This table lists the mean nearest-neighbour distance and Poisson's ratio of 8 crystals that contain tellurium. The values were calculated with r2SCAN+D3(BJ) in the unnamed code. The mean atomic mass follows from the formula alone. No calculation was needed for it.

| crystal | mean nearest-neighbour distance (Å) | Poisson's ratio | mean atomic mass (u) |
|---|---|---|---|
| W2TeS3 (Pmn2_1) | 2.45 | 0.206 | 98.58 |
| ScSiTe3 (P-31m) | 2.55 | 0.227 | 91.17 |
| BiSbTeSe2 (R3m) | 2.93 | 0.243 | 123.26 |
| GaGeTe3 (P-31m) | 2.59 | 0.279 | 105.03 |
| BiTeS2 (C2) | 2.58 | 0.315 | 100.17 |
| TeH4CN2 (P2_1/c) | 1.19 | 0.329 | 21.46 |
| ZnHgTeSe (R3m) | 2.54 | 0.340 | 118.14 |
| PdTeSe (P-3m1) | 2.61 | 0.358 | 104.33 |

Of all crystals in the table, PdTeSe has the highest Poisson's ratio, at 0.358. W2TeS3 has the lowest Poisson's ratio, at 0.206. There is no obvious pattern linking the mean atomic mass to the Poisson's ratio in these data. The mean atomic mass of W2TeS3 (98.58 u) is almost equal to that of BiTeS2 (100.17 u). Yet the Poisson's ratio differs clearly, with 0.206 for W2TeS3 and 0.315 for BiTeS2.